We calculated the maximum gap near the Fermi level and maximum atomic spin moment of 9 point defects in crystals that contain aluminium. The method was PBE. The calculations ran in SIESTA 5.4.2. The atomic positions and cells had already been relaxed with LDA.

| crystal | crystal structure | defect | max. gap near the Fermi level (eV) | max. spin moment of an atom (μB) |
|---|---|---|---|---|
| Al2AsP | P-4m2 | P vacancy, cell of 63 atoms | 1.2 | 0.126 |
| AlP | zinc blende | P vacancy, cell of 31 atoms | 1.5 | 0.137 |
| AlBN2 | P-4m2 | Al vacancy, −1.2% biaxial strain in the (001) plane, cell of 63 atoms | 2.5 | 0.196 |
| Al2O3 | R-3 | Sn-doped, cell of 40 atoms | 4.0 | 0.310 |
| AlInO3 | R3c | Al vacancy, cell of 39 atoms | 2.7 | 0.338 |
| MgAl2O4 | spinel | Al vacancy, cell of 27 atoms | 4.6 | 0.432 |
| Al5GaN6 | Cm | Al vacancy (site 5 of 5), cell of 35 atoms | 3.1 | 0.543 |
| GaAlN2 | P3m1 | Al vacancy, cell of 35 atoms | 2.4 | 0.657 |
| Al2CoO4 | spinel | O vacancy, cell of 27 atoms | 0.2 | 2.558 |

In this table the maximum atomic spin moment and the maximum gap near the Fermi level show no clear relation. The largest maximum atomic spin moment in the table belongs to the O vacancy in Al2CoO4, at 2.558 μB. The smallest belongs to the P vacancy in Al2AsP, at 0.126 μB.